The table lists the volume per atom and Fermi velocity of 11 crystals of two elements. All values were calculated with PBEsol in GPAW.

| crystal | structure | volume per atom (Å³) | mean Fermi velocity (×10⁵ m/s) |
|---|---|---|---|
| InSn | R-3m | 25.87 | 13.258 |
| In2Ag | I4/mmm | 21.54 | 12.176 |
| MgSn | rock salt | 25.64 | 9.867 |
| PdSn | R-3m | 18.54 | 6.740 |
| CuW3 | Cu3Au type | 14.64 | 6.282 |
| Cu3Pt | Imm2 | 12.53 | 6.240 |
| PtRu | R-3m | 14.17 | 4.395 |
| Co3Pt | Cu3Au type | 11.80 | 3.303 |
| LiSc | P4/mmm | 21.41 | 2.843 |
| CrFe3 | P-6m2 | 10.29 | 2.680 |
| CoW3 | Fm-3m | 14.52 | 2.543 |

Volume per atom and Fermi velocity mostly rise together. A larger volume per atom usually comes with a higher Fermi velocity. An exception is LiSc. Its volume per atom of 21.41 Å³ is larger than the 12.53 Å³ of Cu3Pt. Its Fermi velocity of 2.843 ×10⁵ m/s is lower than the 6.240 ×10⁵ m/s of Cu3Pt. On average, the volume per atom is 23.35 Å³ for the 3 crystals that contain tin. For the rest, it is 15.11 Å³. In2Ag and LiSc nearly match in volume per atom: 21.54 Å³ against 21.41 Å³. In Fermi velocity they do not: 12.176 ×10⁵ m/s against 2.843 ×10⁵ m/s. For volume per atom, InSn stands at the top with 25.87 Å³. CrFe3 stands at the bottom with 10.29 Å³.